### Table of minimum direct gap and formation energy for crystals that contain boron

Using VASP 6.6.1 with PBE+D3(BJ), we calculated the minimum direct gap and formation energy of 16 crystals that contain boron. Here are the numbers.

```json
[
  {"crystal": "Al2InBN4 (Amm2)", "minimum direct gap (eV)": 0.2, "formation energy (eV/atom)": -0.116},
  {"crystal": "AlB4P5 (Fmm2)", "minimum direct gap (eV)": 0.5, "formation energy (eV/atom)": 0.397},
  {"crystal": "AlB7As8 (Fmm2)", "minimum direct gap (eV)": 0.6, "formation energy (eV/atom)": 0.515},
  {"crystal": "AlB3As4 (Imm2)", "minimum direct gap (eV)": 0.7, "formation energy (eV/atom)": 0.559},
  {"crystal": "GaBPN (R3m)", "minimum direct gap (eV)": 0.8, "formation energy (eV/atom)": -0.486},
  {"crystal": "AlBP2 (Amm2)", "minimum direct gap (eV)": 1.0, "formation energy (eV/atom)": 0.208},
  {"crystal": "AlB5PN5 (Amm2)", "minimum direct gap (eV)": 1.1, "formation energy (eV/atom)": -0.749},
  {"crystal": "GaB3PN3 (Cm)", "minimum direct gap (eV)": 1.3, "formation energy (eV/atom)": -0.360},
  {"crystal": "AlGa3B2N6 (P-6m2)", "minimum direct gap (eV)": 1.5, "formation energy (eV/atom)": -0.020},
  {"crystal": "MgB2Br8 (P-3m1)", "minimum direct gap (eV)": 2.1, "formation energy (eV/atom)": -0.754},
  {"crystal": "AlB3N4 (C2/m)", "minimum direct gap (eV)": 2.4, "formation energy (eV/atom)": -0.927},
  {"crystal": "ScB6N7 (Fmm2)", "minimum direct gap (eV)": 2.5, "formation energy (eV/atom)": -1.076},
  {"crystal": "AlGaB2N4 (Pmm2)", "minimum direct gap (eV)": 2.8, "formation energy (eV/atom)": -0.209},
  {"crystal": "MgB2H8 (P-3m1)", "minimum direct gap (eV)": 4.8, "formation energy (eV/atom)": -0.105},
  {"crystal": "BPO4 (I222)", "minimum direct gap (eV)": 6.3, "formation energy (eV/atom)": -2.032},
  {"crystal": "MgB2F8 (P-3m1)", "minimum direct gap (eV)": 8.3, "formation energy (eV/atom)": -3.044}
]
```

Of all the crystals listed, AlB3As4 has the highest formation energy at 0.559 eV/atom, while MgB2F8 has the lowest at -3.044 eV/atom. As a rule of thumb for this table, the larger the minimum direct gap, the lower the formation energy, although the trend is not strict. One exception is MgB2H8 compared with AlB5PN5: MgB2H8 has the larger minimum direct gap of the two (4.8 eV against 1.1 eV), yet its formation energy is higher (-0.105 eV/atom against -0.749 eV/atom). Among the 9 crystals that contain aluminium, the mean formation energy comes to -0.038 eV/atom. The other crystals reach a mean of -1.122 eV/atom.